Minimum optical phonon frequency, longitudinal speed of sound and elastic constant C33 of crystals that contain gallium

This table holds calculated minimum optical phonon frequency, longitudinal speed of sound and elastic constant C33 of 12 crystals that contain gallium. Method: PET-OMat-S, program: UPET.

| crystal | min. optical phonon at Γ (cm⁻¹) | longitudinal speed of sound (km/s) | C33 (GPa) |
|---|---|---|---|
| ScGa2N3 (P3m1) | 103 | 6.994 | 304.03 |
| Ga3B2P5 (R3m) | 64 | 6.979 | 234.95 |
| Al2GaIn2N5 (R3m) | 65 | 6.952 | 340.26 |
| BaGa2B2 (I4/mmm) | 92 | 4.537 | 66.86 |
| SrAlGaS4 (P4/nbm) | 55 | 4.451 | 104.60 |
| Mg2GaCuSe4 (I-42m) | 67 | 4.375 | 72.07 |
| GaIn2SbAs2 (I-4m2) | 41 | 3.828 | 67.08 |
| Ga3InSb4 (P3m1) | 29 | 3.661 | 86.42 |
| Ga2FeSe4 (I-42m) | 76 | 3.626 | 51.99 |
| SrZn3Ga (I4mm) | 58 | 3.562 | 59.96 |
| Ga2In2BiAs3 (P3m1) | 21 | 3.403 | 86.63 |
| Ga4InBi5 (R3m) | 18 | 2.890 | 65.45 |

A higher longitudinal speed of sound is mostly found in crystals whose elastic constant C33 is higher. The trend fails for Ga2In2BiAs3 against BaGa2B2. Elastic constant C33: 86.63 GPa and 66.86 GPa. Longitudinal speed of sound: 3.403 km/s and 4.537 km/s. So Ga2In2BiAs3 has the higher elastic constant C33, yet its longitudinal speed of sound is lower. The tendency also fails for Ga4InBi5 and Ga2FeSe4. With 65.45 GPa against 51.99 GPa, Ga4InBi5 has the higher elastic constant C33, while its longitudinal speed of sound is lower: 2.890 km/s against 3.626 km/s. Longitudinal speed of sound ranges from 2.890 km/s for Ga4InBi5 to 6.994 km/s for ScGa2N3.